# Calculated work function and mean nearest-neighbour distance of films with (001) faces that contain silicon

Using GPAW 26.7.0 with PBEsol, work function and mean nearest-neighbour distance were computed for 8 films with (001) faces that contain silicon, and these values make up the table below.

```
crystal         crystal structure                     film  work function (eV)  mean nearest-neighbour distance (Å)
NiRuSiGe(001)                P2_1                    9.4 Å                 4.8                               2.3546
Pt2SiGe(001)               P2_1/c                    7.3 Å                 4.9                               2.3966
W2MoSi6(001)                 C222                   19.8 Å                 4.3                               2.5138
HfSi(001)                    Pnma                   13.0 Å                 4.1                               2.5503
Ta3Si4Ge2(001)                  –  13 Å, Si at the surface                 4.3                               2.5641
WSiGe(001)                      –   8 Å, Ge at the surface                 4.6                               2.6142
LiAlSi(001)                P4/nmm                   13.2 Å                 3.1                               2.6258
SrSi2(001)                      –   8 Å, Si at the surface                 3.6                               2.6293
```

Reading down the column, SrSi2(001) has the largest mean nearest-neighbour distance, 2.6293 Å, and NiRuSiGe(001) the smallest, 2.3546 Å. As a rule, though not without exceptions, a larger work function goes with a smaller mean nearest-neighbour distance in this table. WSiGe(001) runs against this trend. Its work function is larger than that of HfSi(001) (4.6 eV against 4.1 eV), yet its mean nearest-neighbour distance is larger (2.6142 Å against 2.5503 Å).